## Results for point defects in crystals that contain mercury: maximum gap near the Fermi level, distance to the site's neighbours and change in volume per atom

This page gives calculated maximum gap near the Fermi level, distance to the site's neighbours and change in volume per atom for 8 point defects in crystals that contain mercury. The calculations were done in VASP at the PBEsol level.

```
crystal,crystal structure,defect,max. gap near the Fermi level (eV),mean distance to neighbours (Å),change in volume (%)
ZnHgSiSe4,I-4,"Ge-doped, cell of 35 atoms",0.933,2.39,0.4
CaHgSO,P6_3mc,"12.5% F, +1.6% biaxial strain in the (0001) plane",0.692,2.56,1.3
CdHg2S3,P3m1,"Sb-doped, cell of 24 atoms",0.247,2.66,2.6
Hg4TeS3,P-4m2,12.5% Bi,0.355,2.72,4.7
Zn4HgTe5,I-4,"Ga-doped, cell of 40 atoms",0.699,2.74,0.1
Cd2HgSeS2,P3m1,"Bi-doped, cell of 24 atoms",0.272,2.74,3.4
In2HgTe4,I-4,25% Zr,0.529,2.76,1.1
HgS,zinc blende,6.25% Pb,0.328,2.79,1.9
```

Of all crystals in the table, Ge-doped ZnHgSiSe4 has the largest maximum gap near the Fermi level (0.933 eV) and Sb-doped CdHg2S3 the smallest maximum gap near the Fermi level (0.247 eV). There is a rough trend that the change in volume per atom is smaller where the maximum gap near the Fermi level is larger. The trend breaks for Hg4TeS3 with 12.5% Bi and Sb-doped CdHg2S3. Hg4TeS3 with 12.5% Bi has a maximum gap near the Fermi level of 0.355 eV and Sb-doped CdHg2S3 one of 0.247 eV, yet the change in volume per atom is 4.7 % for Hg4TeS3 with 12.5% Bi and 2.6 % for Sb-doped CdHg2S3, so larger for Hg4TeS3 with 12.5% Bi. Averaged over the 5 crystals that contain sulfur, the maximum gap near the Fermi level is 0.379 eV. For the rest it is 0.720 eV.